In the table below are the maximum atomic spin moment and formation energy of 10 crystals of space group I-4m2 that contain oxygen. These values were not taken from elsewhere but calculated by us with PBE in VASP 6.6.1. The column for mean atomic mass is derived from the formulas alone and required no calculation.

```
crystal    max. spin moment of an atom (μB)  formation energy (eV/atom)  mean atomic mass (u)
NbCrO4                                 2.76                       -2.36                  34.8
TiAg2PbO4                              0.16                       -1.19                  66.9
VFeO4                                  3.50                       -1.80                  28.5
NbRuO4                                 0.55                       -1.78                  43.0
Li2MnFeO4                              3.75                       -1.71                  23.6
LaGdV2O8                               6.78                       -3.05                  43.8
CdNi4HgO8                              0.74                       -0.73                  48.3
NbMnO4                                 3.64                       -2.23                  35.3
MgCdNi4O8                              0.77                       -1.08                  35.7
GdV2BiO8                               6.78                       -2.52                  49.7
```

In most cases, the crystals whose maximum atomic spin moment is larger are those whose formation energy is lower. Against this trend, Li2MnFeO4 combines a larger maximum atomic spin moment than NbCrO4 (3.75 μB versus 2.76 μB) with a formation energy that is higher (-1.71 eV/atom versus -2.36 eV/atom). On average, the formation energy is -2.46 eV/atom among the 3 crystals that contain vanadium, compared with -1.58 eV/atom among the rest of the table.